**Comparison of crystals of three elements by calculated formation energy and mean nearest-neighbour distance**

Calculations with PET-OMat-S in UPET were carried out for 12 crystals of three elements. The resulting formation energy and mean nearest-neighbour distance are summarized in the table. The mean atomic mass is not a result of the calculations but follows directly from the chemical formula.

| crystal | structure | formation energy (eV/atom) | mean nearest-neighbour distance (Å) | mean atomic mass (u) |
|---|---|---|---|---|
| CoAg2Au | Pmm2 | 0.24 | 2.8048 | 117.9 |
| Ta5Nb5Ge6 | Cm | -0.41 | 2.6410 | 112.8 |
| Ge2SnTe3 | P4/mmm | -0.13 | 3.0252 | 107.8 |
| LiSbTe2 | Fd-3m | -0.45 | 3.0523 | 96.0 |
| Ta3NbP4 | Pmmm | -0.46 | 2.5035 | 95.0 |
| MnNi2Pt | Pmmm | -0.14 | 2.5784 | 91.9 |
| Cu2PdSn | P-6m2 | 0.04 | 2.5150 | 88.1 |
| Ta4VC5 | Immm | -0.59 | 2.1925 | 83.5 |
| NdFeS3 | cubic perovskite | -0.91 | 2.4612 | 59.3 |
| CrMo7N8 | Cm | -0.49 | 2.1270 | 52.2 |
| Ti2NiSi | I-4m2 | -0.49 | 2.5640 | 45.6 |
| Al3Co2Ni | P-3m1 | -0.60 | 2.4702 | 42.9 |

A broad positive relation between mean nearest-neighbour distance and mean atomic mass is seen: the crystals with a larger mean nearest-neighbour distance mostly show a higher mean atomic mass. One deviation is seen for Ti2NiSi compared with Ta4VC5: the mean nearest-neighbour distance is larger for Ti2NiSi (2.5640 Å) than for Ta4VC5 (2.1925 Å), whereas the mean atomic mass of Ti2NiSi (45.6 u) is lower than that of Ta4VC5 (83.5 u). LiSbTe2 and CoAg2Au likewise run counter to the trend, since for LiSbTe2 a larger mean nearest-neighbour distance (3.0523 Å versus 2.8048 Å) is accompanied by a lower mean atomic mass (96.0 u versus 117.9 u).